## Longitudinal speed of sound, elastic constant C44, formation energy and estimated Vickers hardness across crystals that contain phosphorus

Below are longitudinal speed of sound, elastic constant C44, formation energy and estimated Vickers hardness of 10 crystals that contain phosphorus. All values come from PET-OMAD-S calculations in UPET.

```
crystal             longitudinal speed of sound (km/s)  C44 (GPa)  formation energy (eV/atom)  estimated Vickers hardness (GPa)
Al4PN3 (P-43m)                                    9.23      99.13                     −0.9835                              10.8
InB3P4 (I-42m)                                    7.82     103.17                     −0.1025                              12.7
Al2GaPN2 (P3m1)                                   7.65      62.57                     −0.6398                               9.8
Al5AsP4 (I-4)                                     7.12      54.08                     −0.5403                               6.2
Ga5BP2N4 (P3m1)                                   6.96      69.51                     −0.4058                              12.0
Al2AsP (P3m1)                                     6.37      31.26                     −0.4898                               5.7
Ga2PN (R3m)                                       6.09      53.11                     −0.2527                               8.5
Ga5AsP2N2 (R3m)                                   5.64      43.99                     −0.2034                               7.3
Ga4SbAs2P (I-42m)                                 4.70      51.79                     −0.2722                               5.8
Ga2In4As3P3 (P3m1)                                4.46      25.61                     −0.2235                               4.5
```

The longitudinal speed of sound and the elastic constant C44 largely follow each other: a higher longitudinal speed of sound usually comes with a higher elastic constant C44. Against this tendency, Al2AsP has a higher longitudinal speed of sound than Ga4SbAs2P (6.37 km/s against 4.70 km/s) and still a lower elastic constant C44 (31.26 GPa against 51.79 GPa). Of the crystals listed, 5 contain arsenic. Their mean longitudinal speed of sound is 5.66 km/s, compared with 7.55 km/s for the others.